## Computed density of states near the Fermi level and surface energy for films that contain aluminium

Here are 12 films that contain aluminium. Their density of states near the Fermi level and surface energy were calculated with PBE in CP2K 2026.2.

```
crystal           crystal structure    film  DOS within 0.2 eV of the Fermi level (states/eV per atom)  surface energy (J/m²)
NaAlGe(100)                  P4/nmm   6.3 Å                                                       0.31                   0.61
Al4Ni(110)                     I4/m  13.0 Å                                                       0.44                   0.72
LiAl3(100)                   I4/mmm  12.1 Å                                                       0.35                   0.93
TiAl4Cu(100)                 P4/nmm   6.1 Å                                                       0.77                   1.12
LaAl3Ag(100)                   I4mm   6.6 Å                                                       0.53                   1.12
Al2NiCu(110)                 P4/mmm   8.3 Å                                                       0.38                   1.30
ZrAl3(100)                   I4/mmm   8.0 Å                                                       0.52                   1.72
Al5Mo(10-10)                 P6_322   4.3 Å                                                       0.67                   1.85
Al2NiRu(110)                 P4/mmm   6.3 Å                                                       0.50                   1.94
Zr2HfAl3Ni3(010)               Amm2  11.9 Å                                                       0.69                   2.12
Al2CoRu(110)                Heusler   4.2 Å                                                       1.62                   2.37
AlMo3(010)                     Immm   8.8 Å                                                       0.87                   2.38
```

- A higher surface energy usually goes with a higher density of states near the Fermi level.
- One exception is Al2NiRu(110). Its surface energy is higher than that of TiAl4Cu(100) (1.94 J/m² vs 1.12 J/m²), but its density of states near the Fermi level is lower (0.50 states/eV per atom vs 0.77 states/eV per atom).
- With almost equal surface energy (2.37 J/m² and 2.38 J/m²), Al2CoRu(110) and AlMo3(010) still differ clearly in density of states near the Fermi level (1.62 states/eV per atom and 0.87 states/eV per atom).
- AlMo3(010) tops the table in surface energy with 2.38 J/m², while NaAlGe(100) sits at the bottom with 0.61 J/m².